For 14 antimony-doped crystals, the change in volume per atom and distance to the site's neighbours were calculated with GFN1-xTB using tblite, and the table gives the results.

| crystal | crystal structure | defect | change in volume (%) | mean distance to neighbours (Å) |
|---|---|---|---|---|
| SiGe3 | Cm | Sb-doped, cell of 32 atoms | 0.817 | 2.6533 |
| WMoSe4 | P-3m1 | Sb-doped, cell of 36 atoms | 1.733 | 2.7084 |
| GeSn | wurtzite | Sb-doped, cell of 36 atoms | 0.993 | 2.8145 |
| In3AsP2 | I-4m2 | Sb-doped, cell of 30 atoms | 1.217 | 2.7833 |
| Al4AsP3 | R3m | Sb-doped, cell of 32 atoms | 0.816 | 2.5725 |
| InAs | zinc blende | Sb-doped, cell of 32 atoms | 0.269 | 2.6809 |
| PtS | P4_2/m | Sb-doped, cell of 32 atoms | 0.130 | 2.5029 |
| MoSeS | P-6m2 | Sb-doped, cell of 24 atoms | -2.261 | 2.8123 |
| BeTe | zinc blende | Sb-doped, cell of 32 atoms | -0.465 | 2.4153 |
| Ru | hcp | Sb-doped, cell of 36 atoms | -0.269 | 2.7818 |
| Si2Sn | P3m1 | Sb-doped, cell of 36 atoms | -0.495 | 2.5961 |
| SiGe2Sn | I-42d | Sb-doped, cell of 32 atoms | 0.900 | 2.7165 |
| Sn | P6_3/mmc | Sb-doped, cell of 36 atoms | -0.139 | 2.8159 |
| WS2 | P6_3/mmc | Sb-doped, cell of 24 atoms | 2.531 | 2.5529 |

At 2.8159 Å, the distance to the site's neighbours of Sb-doped Sn is the largest in the set, and at 2.4153 Å, that of Sb-doped BeTe is the smallest. In this table, the change in volume per atom and the distance to the site's neighbours show no clear relation.